Crystals of space group P3m1: calculated densities of states near the Fermi level

The densities of states near the Fermi level given here for 9 crystals of space group P3m1 were obtained by calculation, with BLYP as the method and SIESTA 5.4.2 as the code. Before these calculations, the crystal structures had been relaxed with a different method, PBE. The mean atomic mass listed here is derived from the formula, not computed by the workflow.

```
crystal     DOS within 0.2 eV of the Fermi level (states/eV per atom)  mean atomic mass (u)
TiTaSi2C4                                                        0.30                 41.63
Ga2CO                                                            0.13                 41.86
NbRuN2                                                           0.41                 55.50
Si2GeSn                                                          0.20                 61.88
CoNiGe                                                           0.78                 63.42
NbWCN                                                            0.15                 75.69
NiPdGe                                                           0.53                 79.25
Ga2InSb2As                                                       0.08                 95.45
NiPtGe                                                           0.47                108.80
```

- Among all entries, CoNiGe shows the highest density of states near the Fermi level and Ga2InSb2As the lowest density of states near the Fermi level, with values of 0.78 states/eV per atom and 0.08 states/eV per atom respectively.
- No clear connection between the mean atomic mass and the density of states near the Fermi level can be seen in these results.
- A mean density of states near the Fermi level of 0.59 states/eV per atom is found for the 3 crystals that contain nickel, and one of 0.21 states/eV per atom for the remaining crystals.